## Lattice parameter c, refractive index and minimum optical phonon frequency for a set of crystals of space group I4_1/a that contain oxygen

For 7 crystals of space group I4_1/a that contain oxygen, lattice parameter c, refractive index and minimum optical phonon frequency were calculated with the unnamed code at the r2SCAN level, and the results are collected below.

<table>
<tr><th>crystal</th><th>c (Å)</th><th>long-wavelength refractive index</th><th>min. optical phonon at Γ (cm⁻¹)</th></tr>
<tr><td>ThGeO4</td><td>11.5468</td><td>2.03</td><td>112</td></tr>
<tr><td>YVO4</td><td>11.2032</td><td>2.14</td><td>152</td></tr>
<tr><td>LaNbO4</td><td>11.6253</td><td>2.08</td><td>88</td></tr>
<tr><td>BaWO4</td><td>12.6826</td><td>1.81</td><td>62</td></tr>
<tr><td>ScVO4</td><td>10.6189</td><td>2.35</td><td>185</td></tr>
<tr><td>ZrGeO4</td><td>10.5943</td><td>2.13</td><td>169</td></tr>
<tr><td>HfGeO4</td><td>10.5206</td><td>2.08</td><td>144</td></tr>
</table>

Looking across the table, refractive index and minimum optical phonon frequency tend to rise together, although the trend is not strict. The trend does not hold for YVO4 and ZrGeO4. Although YVO4 has the higher refractive index (2.14 against 2.13), its minimum optical phonon frequency is lower: 152 cm⁻¹ against 169 cm⁻¹.